# The formation energy and volume per atom of some crystals that contain silicon

We calculated the formation energy and volume per atom of 11 crystals that contain silicon with PBE. The calculations were run in VASP. The results are in the table. The mean atomic mass follows from the formula alone. It is not a result of the calculations.

```
crystal              formation energy (eV/atom)  mean atomic mass (u)  volume per atom (Å³)
Sc2Fe3NiSi4 (Pma2)                        -0.71                 42.85                 13.15
LuCo9Si4 (I4/mcm)                         -0.48                 58.41                 11.98
SmCo9Si2 (I4_1/amd)                       -0.30                 61.41                 12.29
Ni3Si3Pb2P6 (I-43m)                       -0.08                 61.47                 17.60
HoNi10Si2 (P4/nmm)                        -0.44                 62.16                 11.91
ErNi10Si2 (P4/nmm)                        -0.45                 62.34                 11.88
Ni7PtSi3Ge (Pm)                           -0.49                 63.57                 11.86
CoPtSiGe (Pmn2_1)                         -0.45                 88.68                 14.32
SiGe2Pb (I-42d)                            0.17                 95.14                 26.84
HfW3Si3Ge (Pm)                            -0.10                110.86                 15.37
Mn2CuIr5Si2 (Pbam)                        -0.22                119.07                 14.41
```

The volume per atom and the formation energy tend to rise together. A crystal with a larger volume per atom usually has a higher formation energy too. An exception is Sc2Fe3NiSi4. Its volume per atom is larger than that of ErNi10Si2, at 13.15 Å³ against 11.88 Å³. Its formation energy is lower, though, at -0.71 eV/atom against -0.45 eV/atom. SiGe2Pb has the highest formation energy in the table, at 0.17 eV/atom. Sc2Fe3NiSi4 has the lowest formation energy, at -0.71 eV/atom.

Densities from PBE are usually slightly too low. This is because its volumes are slightly larger than measured.